### Worked example: the mean nearest-neighbour distance and maximum zone-centre phonon frequency without LO shift of crystals of space group R3

Here we look at 14 crystals of space group R3. Their mean nearest-neighbour distance and maximum zone-centre phonon frequency without LO shift, as listed below, are results of calculations with MACE-MPA-0, performed in MACE.

```
crystal     mean nearest-neighbour distance (Å)  max. phonon at Γ, no LO shift (cm⁻¹)
Sc2GaInO6                                 2.041                                   612
Ga5InN6                                   1.975                                   662
TiFe2BiO6                                 2.009                                   609
Li2VBiO6                                  1.946                                   713
AlFeBi2O6                                 2.023                                   616
AlGaIn2S6                                 2.469                                   331
TaNbH2O6                                  1.586                                  1251
ScRu2BiO6                                 2.104                                   495
Ti2CoNiO6                                 1.917                                   673
MgCdGe2O6                                 1.951                                   661
NaLiTa2S6                                 2.394                                   456
K2NbBiO6                                  2.173                                   646
NaTaNbAgO6                                2.029                                   746
CdCuSn2O6                                 2.096                                   552
```

There is a general tendency for the mean nearest-neighbour distance to be smaller where the maximum zone-centre phonon frequency without LO shift is higher. The tendency does not hold for every pair. Compare NaTaNbAgO6 and MgCdGe2O6: NaTaNbAgO6 has the higher maximum zone-centre phonon frequency without LO shift (746 cm⁻¹ against 661 cm⁻¹), while its mean nearest-neighbour distance is larger (2.029 Å against 1.951 Å). Among these crystals, the mean nearest-neighbour distance is largest for AlGaIn2S6 and smallest for TaNbH2O6, with values of 2.469 Å and 1.586 Å respectively.